## Summary of computed electron mean free path at 300 K and transverse speed of sound for crystals of space group Cmmm

For 7 crystals of space group Cmmm, the electron mean free path at 300 K and transverse speed of sound were calculated with PBEsol using the unnamed code. The results are given in the table below. The mean atomic mass was not calculated but followed directly from the formula of each crystal.

```
crystal  electron mean free path at 300 K (nm)  transverse speed of sound (km/s)  mean atomic mass (u)
VWSi4                                       13                             4.780                    58
TaWMo4                                      16                             3.082                   125
AlMo                                         9                             3.510                    61
HfTi2N                                      10                             3.434                    72
Y3HfN4                                      13                             4.354                    63
Ta5V                                         3                             2.024                   159
TaNbMo4                                     21                             3.120                   110
```

In most cases, a higher mean atomic mass was accompanied by a lower transverse speed of sound. The trend was broken by Y3HfN4 and AlMo: although the mean atomic mass was higher for Y3HfN4 (63 u) than for AlMo (61 u), the transverse speed of sound of Y3HfN4 was higher, at 4.354 km/s against 3.510 km/s. The transverse speed of sound ranged from 2.024 km/s for Ta5V to 4.780 km/s for VWSi4. A mean transverse speed of sound of 2.742 km/s was found for the 3 crystals that contain tantalum, against 4.019 km/s for the others.